Calculated density of states near the Fermi level and net spin moment per atom of crystals that contain manganese

Calculated values of density of states near the Fermi level and net spin moment per atom for 10 crystals that contain manganese follow. Method: LDA. Program: CP2K 2026.2. All structures had been relaxed with PBE prior to the calculations. The mean atomic mass requires no calculation beyond the formula.

```
crystal            DOS within 0.2 eV of the Fermi level (states/eV per atom)  mean atomic mass (u)  net moment per atom (μB)
CaMnBi2 (P4/nmm)                                                        0.69                 128.2                     1.019
Mn2BiSb (P-6m2)                                                         0.52                 110.2                     1.742
Mn6SnBi (P-6m2)                                                         1.01                  82.2                     1.475
MnFeGe2 (P2_1)                                                          0.75                  64.0                     0.840
MnNiGe (P6_3/mmc)                                                       0.73                  62.1                     1.054
MnFeNi2 (I-4m2)                                                         0.69                  57.0                     1.880
Mn3GeC (Pm-3m)                                                          0.73                  49.9                     0.654
MnP (Pnma)                                                              0.51                  43.0                     0.724
CaMnSi (P4/nmm)                                                         0.70                  41.0                     0.698
MnCrSi2 (P2_1)                                                          0.79                  40.8                     0.534
```

The largest net spin moment per atom belongs to MnFeNi2, at 1.880 μB. The smallest net spin moment per atom belongs to MnCrSi2, at 0.534 μB. A higher mean atomic mass mostly goes with a larger net spin moment per atom in this table.

One case against the trend: for CaMnBi2 the mean atomic mass is 128.2 u and the net spin moment per atom is 1.019 μB, for MnFeNi2 the mean atomic mass is 57.0 u and the net spin moment per atom is 1.880 μB. The higher mean atomic mass here comes with the smaller net spin moment per atom. The mean net spin moment per atom is 1.412 μB among the 3 crystals that contain bismuth and 0.912 μB among the others.